I ran 13 crystals that contain selenium through VASP at the PBEsol0 level. The table gives their band gaps. The structures were relaxed with PBEsol before these calculations. The mean atomic mass only depends on the formula. It isn't one of the calculated values.

```
crystal	structure	band gap (eV)	mean atomic mass (u)
Cs2YAsSe	P-6m2	0.89	101.72
Zn4In2CuAgSe8	Amm2	2.08	80.90
Rb2Pd3Se4	Fddd	2.51	89.56
Mg2Hg3Se5	Imm2	1.70	104.52
Hg4Se3S	P-43m	0.83	133.92
Na2Pd3Se4	Fddd	1.75	75.68
Mg3ZnSe2S2	Fmm2	4.11	45.04
Bi4TeSeO4	Cmmm	1.29	110.65
GaCuSe2	I-42d	1.90	72.80
LiCoSe2	R-3m	1.89	55.95
NaLiSe	P4/nmm	4.10	36.30
BeCdSeS	R3m	3.57	58.11
Zn2SeS	P-4m2	3.39	60.45
```

Mean atomic mass and band gap tend to go opposite ways. Where the mean atomic mass is higher, the band gap is usually smaller. Rb2Pd3Se4 and LiCoSe2 go against this. Rb2Pd3Se4 has the higher mean atomic mass of the two (89.56 u against 55.95 u), but its band gap is larger: 2.51 eV against 1.89 eV.

The calculations say nothing about whether each crystal can be made. Some of them exist only on paper.